C-axis lattice thermal conductivity at 300 K and formation energy for crystals that contain aluminium

The table below lists the c-axis lattice thermal conductivity at 300 K and formation energy of 20 crystals that contain aluminium, all calculated with PET-MAD-S 1.6 in UPET.

```
crystal            c-axis lattice thermal conductivity at 300 K (W/(m K))  formation energy (eV/atom)
ScAlN2 (P-4m2)                                                      67.99                     -1.6572
ScAlN2 (R3m)                                                        51.84                     -1.6445
GaAl3N4 (P3m1)                                                      76.52                     -1.4014
ScAl2GaN4 (P-42m)                                                   78.15                     -1.3834
Al3InN4 (P3m1)                                                      42.09                     -1.1776
GaAlN2 (R3m)                                                       117.69                     -1.1545
Al3GaInN5 (R3m)                                                     28.60                     -1.0635
Al2GaInN4 (P-42m)                                                   80.05                     -0.9623
Al2GaInN4 (P3m1)                                                    45.04                     -0.9421
Al2GaIn2N5 (R3m)                                                    26.89                     -0.7272
Al4AsP3 (P-4m2)                                                     41.10                     -0.7014
Al2GaP3 (P3m1)                                                      34.98                     -0.6658
AlBPN (P3m1)                                                       130.58                     -0.6304
Al2GaInP4 (P3m1)                                                    22.48                     -0.5617
Al6SbAs3P2 (P3m1)                                                   16.40                     -0.5511
AlInP2 (R3m)                                                        27.23                     -0.5264
Al2GaIn2P5 (R3m)                                                    17.26                     -0.5171
AlInAsP (P3m1)                                                      29.88                     -0.4849
AlGa2InAs4 (P3m1)                                                   14.19                     -0.4401
Al2GaInSb4 (P3m1)                                                    9.52                     -0.2257
```

On the whole, the formation energy decreases as the c-axis lattice thermal conductivity at 300 K increases. A case that runs against it is AlBPN, whose c-axis lattice thermal conductivity at 300 K of 130.58 W/(m K) exceeds the 42.09 W/(m K) of Al3InN4, while its formation energy of -0.6304 eV/atom is higher than the value for Al3InN4, -1.1776 eV/atom. The 11 crystals that contain nitrogen have a mean c-axis lattice thermal conductivity at 300 K of 67.77 W/(m K). The others have a mean of 23.67 W/(m K). The c-axis lattice thermal conductivity at 300 K ranges from 9.52 W/(m K) for Al2GaInSb4 up to 130.58 W/(m K) for AlBPN.